### Young's modulus and refractive index of crystals that contain chlorine

For 12 crystals that contain chlorine, the Young's modulus and refractive index were calculated with the unnamed code at the PBE+D3(BJ) level and are given in the table.

| crystal | structure | Young's modulus (GPa) | long-wavelength refractive index |
|---|---|---|---|
| CdCl2 | R-3m | 25.31 | 1.860 |
| CaCdCl4 | P2/m | 23.25 | 1.768 |
| MgCl2 | R-3m | 31.30 | 1.697 |
| Cd3Br5Cl | Cm | 23.52 | 2.005 |
| Zr2TiSnN4Cl4 | Fmm2 | 65.79 | 2.480 |
| AsCl5 | P2_1/c | 6.87 | 1.768 |
| Ca3MgCl8 | C2/m | 25.32 | 1.678 |
| CaMg3Cl8 | C2/m | 28.82 | 1.694 |
| ZnCl2 | R-3m | 30.11 | 1.887 |
| Cd3Br2Cl4 | P-1 | 23.59 | 1.915 |
| Sc2Br3Cl3 | R3 | 21.47 | 1.950 |
| MgZnCl4 | C2/m | 30.63 | 1.793 |

The values show no clear connection between Young's modulus and refractive index.